## Calculated electron affinity and minimum direct gap of films with (001) faces

For 13 films with (001) faces, the electron affinity and minimum direct gap were calculated with PBEsol, using the unnamed plane-wave code, and are collected in the following table.

```
crystal,crystal structure,film,electron affinity (eV),minimum direct gap (eV)
SrHfO3(001),Pnma,11.5 Å,2.04,3.794
HfO2(001),–,"10 Å, O at the surface",3.64,3.667
ZrHfO4(001),P-42_1m,19.3 Å,2.07,3.572
SiO2(001),P4_12_12,5.3 Å,4.32,3.414
MoPbO4(001),I4_1/a,12.0 Å,4.48,2.603
Li2O(001),Pnma,5.8 Å,1.13,2.450
ScVO4(001),I4_1/a,13.2 Å,5.34,2.395
BeInN(001),Cmce,5.0 Å,3.45,1.071
Sr2NF(001),Fd-3m,13.2 Å,1.52,1.038
SiGe(001),C2/c,"7.2 Å, H-capped",3.60,0.996
PbTe(001),rock salt,9.7 Å,3.77,0.778
PbS(001),rock salt,14.8 Å,3.63,0.660
PtI2(001),P2_1/c,6.8 Å,5.17,0.418
```

No clear relation between the minimum direct gap and the electron affinity can be seen in this table.